Nitrogen-doped crystals that contain phosphorus: calculated gap between filled and empty levels and distance to the site's neighbours

For 11 nitrogen-doped crystals that contain phosphorus, the gap between filled and empty levels and distance to the site's neighbours were determined by calculation. The method was PBEsol and the code was the unnamed code.

| crystal | crystal structure | defect | gap between filled and empty levels (eV) | mean distance to neighbours (Å) |
|---|---|---|---|---|
| YPO4 | I4_1/amd | N-doped, cell of 36 atoms | 0.439 | 1.6216 |
| Na3InP2O8 | C2/m | N-doped, cell of 42 atoms | 0.676 | 1.6360 |
| Al2Ga2As3P | P-4m2 | N-doped, cell of 32 atoms | 0.375 | 2.0053 |
| Al2AsP | P3m1 | N-doped, cell of 48 atoms | 0.538 | 2.0416 |
| Al3In5Sb6P2 | Pm | N-doped, cell of 32 atoms | 0.000 | 2.0748 |
| Ga3InP4 | Amm2 | N-doped, cell of 32 atoms | 0.172 | 2.0845 |
| Ga5As3P2 | R3m | N-doped, cell of 40 atoms | 0.000 | 2.0859 |
| CdSiP2 | I-42d | N-doped, cell of 32 atoms | 1.009 | 2.1038 |
| ZnSnP2 | I-42d | N-doped, cell of 32 atoms | 0.315 | 2.1218 |
| CdGeP2 | I-42d | N-doped, cell of 32 atoms | 0.534 | 2.1320 |
| AlIn5As2P4 | Cm | N-doped, cell of 36 atoms | 0.207 | 2.1798 |

The data provide no clear evidence of a correlation between the distance to the site's neighbours and the gap between filled and empty levels. N-doped Ga5As3P2 and N-doped CdSiP2 have nearly the same distance to the site's neighbours (2.0859 Å and 2.1038 Å) but clearly different values of the gap between filled and empty levels (0.000 eV and 1.009 eV).